## A comparison of point defects in crystals that contain titanium by maximum shift of a host atom, outward shift of the neighbours and defect formation energy

For this report I calculated the maximum shift of a host atom, outward shift of the neighbours and defect formation energy of 6 point defects in crystals that contain titanium with MACE-MPA-0, using MACE 0.3.16, and the results are collected in the table.

```
crystal        crystal structure                                             defect  max. shift of a host atom (Å)  mean outward shift of neighbours (Å)  defect formation energy (eV)
Hf4Ti2SiGeO16              P-4m2          O vacancy (site 2 of 4), cell of 23 atoms                          0.241                                  -0.2                          6.17
Sr2TiSnO6                   I4/m          O vacancy (4-fold site), cell of 29 atoms                          0.476                                   0.0                          4.03
Ti4GaBiC2                  P-6m2                       Bi vacancy, cell of 31 atoms                          0.222                                   0.0                          0.24
HfTi2WSi8                     Pm  Hf-on-Ti antisite (site 2 of 2), cell of 24 atoms                          0.118                                   0.1                          0.30
ZrTiPt2Sn2                   R3m                Pt-on-Ti antisite, cell of 24 atoms                          0.093                                   0.1                          2.15
Hf4TiN5                     R-3m         Hf vacancy (site 2 of 2), cell of 29 atoms                          0.109                                   0.1                          2.43
```

The maximum shift of a host atom ranges from 0.093 Å for the Pt-on-Ti antisite in ZrTiPt2Sn2 to 0.476 Å for the O vacancy in Sr2TiSnO6. There is a rough trend in the table. The crystals with a larger maximum shift of a host atom usually have a smaller outward shift of the neighbours. For the O vacancy in Sr2TiSnO6 and the O vacancy in Hf4Ti2SiGeO16, the relation is reversed. The maximum shift of a host atom of the O vacancy in Sr2TiSnO6 is larger (0.476 Å against 0.241 Å), but its outward shift of the neighbours is larger (0.0 Å against -0.2 Å).